# Formation energy and volume per atom of crystals of two elements

Here you find 16 crystals of two elements, each with its formation energy and volume per atom. These numbers come from BEEF-vdW calculations run in VASP.

| crystal | structure | formation energy (eV/atom) | volume per atom (Å³) |
|---|---|---|---|
| Al2O3 | Cmcm | −2.79 | 8.47 |
| V2O5 | C2/c | −2.24 | 10.80 |
| Ti2O | CdI2 type | −1.81 | 12.37 |
| WO2 | fluorite | −1.34 | 10.21 |
| Hf2N | CdI2 type | −1.19 | 15.63 |
| BeS | P4_2/mnm | −1.06 | 15.23 |
| Zr3N | P6_322 | −0.90 | 18.37 |
| NbAs | I4_1md | −0.63 | 17.80 |
| AlPd3 | I4/mcm | −0.62 | 15.26 |
| VP2 | C2/m | −0.59 | 13.68 |
| Pd3Sn | Fm-3m | −0.45 | 16.90 |
| VRe | CsCl type | −0.36 | 14.00 |
| Ti3Co4 | I4/mmm | −0.18 | 13.25 |
| Ni4W | I4/m | −0.09 | 11.86 |
| Cu2Rh | CdI2 type | 0.03 | 13.16 |
| TiCu3 | Cu3Au type | 0.12 | 13.83 |

Zr3N has the largest volume per atom of all entries (18.37 Å³), while Al2O3 has the smallest (8.47 Å³). If you sort the crystals by volume per atom, the formation energy does not rise or fall in any clear pattern. The 4 crystals that contain oxygen have a mean volume per atom of 10.46 Å³, while the others average 14.91 Å³.